## Crystals that contain indium: computed band gaps

The table lists the band gaps of 6 crystals that contain indium, which we calculate with PBE+U in Quantum ESPRESSO 7.5. We first relax all structures with PBEsol and then run the calculations on them. The formula fixes the mean atomic mass, so this column is not a calculated result.

```json
[
  {"crystal": "ScZn3InO6", "structure": "R3m", "band gap (eV)": 1.804, "mean atomic mass (u)": 41},
  {"crystal": "InGaZnO4", "structure": "R3m", "band gap (eV)": 1.657, "mean atomic mass (u)": 45},
  {"crystal": "ScInCu2O4", "structure": "C2/m", "band gap (eV)": 1.532, "mean atomic mass (u)": 44},
  {"crystal": "AlGaIn2O4", "structure": "P-3m1", "band gap (eV)": 0.000, "mean atomic mass (u)": 49},
  {"crystal": "Zn3AlInO6", "structure": "R3m", "band gap (eV)": 1.840, "mean atomic mass (u)": 39},
  {"crystal": "GaInCu2O4", "structure": "P-3m1", "band gap (eV)": 0.851, "mean atomic mass (u)": 47}
]
```

The mean atomic mass and the band gap tend to run in opposite directions: where the mean atomic mass is higher, the band gap is usually smaller. InGaZnO4 departs from this tendency. Its mean atomic mass is higher than that of ScInCu2O4 (45 u against 44 u), but its band gap is larger (1.657 eV against 1.532 eV).